**Maximum atomic spin moment, substitution energy and maximum gap near the Fermi level for a set of point defects in crystals that contain lanthanum**

For 8 point defects in crystals that contain lanthanum, maximum atomic spin moment, substitution energy and maximum gap near the Fermi level were calculated with VASP at the PBE level, and the results are collected below.

```
crystal,crystal structure,defect,max. spin moment of an atom (μB),substitution energy (eV),max. gap near the Fermi level (eV)
Cs3La3Si2I4,Cc,"Ba-doped, cell of 24 atoms",0.087,0.01,0.54
LaTaO4,Cmc2_1,"P-doped, cell of 24 atoms",0.302,6.93,1.39
NaLaSeO,R3m,"As-doped, cell of 52 atoms",0.276,2.78,1.47
LaYGeO5,Pc,"As-doped, cell of 32 atoms",0.318,5.54,1.69
LaSc2AlO6,R3,"Sn-doped, cell of 40 atoms",0.332,4.34,2.22
CaLa2SnO6,R-3,"Sb-doped, cell of 40 atoms",0.234,1.82,2.41
La2O3,P-3m1,"N-doped, +1% biaxial strain in the (0001) plane, cell of 30 atoms",0.531,5.26,2.42
La2Ti2O7,Fd-3m,"Ce-doped, cell of 44 atoms",0.823,0.32,2.76
```

Ranked by maximum gap near the Fermi level, Ce-doped La2Ti2O7 stands at the top with 2.76 eV and Ba-doped Cs3La3Si2I4 at the bottom with 0.54 eV. Where the maximum atomic spin moment is larger, the maximum gap near the Fermi level is usually larger too. For P-doped LaTaO4 and Sb-doped CaLa2SnO6, things go the other way: P-doped LaTaO4 leads in maximum atomic spin moment with 0.302 μB against 0.234 μB, but its maximum gap near the Fermi level is smaller, at 1.39 eV compared with 2.41 eV.

Defect energies are given for neutral defects, with atoms exchanged with the pure elements.